Band gap, formation energy, effective hole mass and density across crystals of space group C2

The numbers below are calculated, not measured. They give band gap, formation energy, effective hole mass and density for 14 crystals of space group C2, from PBEsol runs in VASP 6.6.1.

```
crystal      band gap (eV)  formation energy (eV/atom)  hole mass (mₑ)  density (g/cm³)
Si3Ge5Sn2              0.4                       0.036           0.102            4.782
Al2GaIn2As5            0.7                      −0.310           0.114            4.874
B5As2P3                1.1                      −0.268           0.266            3.996
Ga4Te3Se3              0.5                      −0.362           0.280            5.383
Mg2Cd2Te3Se            1.4                      −0.663           0.285            4.769
Al2Cu2Te3S             1.0                      −0.401           0.287            5.069
Nb2ZnCdSe7             0.3                      −0.413           0.352            5.214
KAgSb2S4               0.6                      −0.424           0.364            4.145
NaCuH2Se2              1.9                      −0.214           1.143            3.285
Si3Sn3N8               1.2                      −0.440           1.433            5.426
TaNbAg2O6              1.5                      −1.972           1.509            6.060
ZnGe3O7                2.2                      −1.670           1.562            5.365
GeSn3F8                3.2                      −2.214           1.832            4.752
Ge3SnO7                1.3                      −1.573           1.875            5.633
```

If you sort by effective hole mass, the band gap mostly rises along with it. A larger effective hole mass tends to mean a larger band gap. Al2GaIn2As5 and Nb2ZnCdSe7 are a counterexample. With 0.352 mₑ against 0.114 mₑ, Nb2ZnCdSe7 has the larger effective hole mass. But its band gap is smaller: 0.3 eV, against 0.7 eV for Al2GaIn2As5.

I split the table. The 4 crystals that contain germanium average 1.8 eV in band gap. The remaining ones average 1.0 eV. The largest band gap in the table belongs to GeSn3F8 (3.2 eV). The smallest belongs to Nb2ZnCdSe7 (0.3 eV).